# Comparing crystals of space group Fmmm that contain molybdenum by density of states near the Fermi level and lattice parameter a

Using CP2K 2026.2 and PBE, we calculated the density of states near the Fermi level and lattice parameter a for 7 crystals of space group Fmmm that contain molybdenum, and the table shows the results.

| crystal | DOS within 0.2 eV of the Fermi level (states/eV per atom) | a (Å) |
|---|---|---|
| VMo2Si6 | 0.35 | 4.523 |
| Al3Mo2 | 0.45 | 3.264 |
| W2Mo | 0.51 | 3.172 |
| TaMo2 | 0.53 | 3.198 |
| NbMo2 | 0.54 | 3.203 |
| ReMo2 | 0.89 | 3.136 |
| TiMo2 | 1.06 | 3.160 |

VMo2Si6 has the largest lattice parameter a in the table, at 4.523 Å, and ReMo2 the smallest, at 3.136 Å. A higher density of states near the Fermi level mostly comes with a smaller lattice parameter a. Compare NbMo2 with W2Mo. NbMo2 has a higher density of states near the Fermi level, 0.54 states/eV per atom against 0.51 states/eV per atom, and still its lattice parameter a, at 3.203 Å, is larger than that of W2Mo, at 3.172 Å.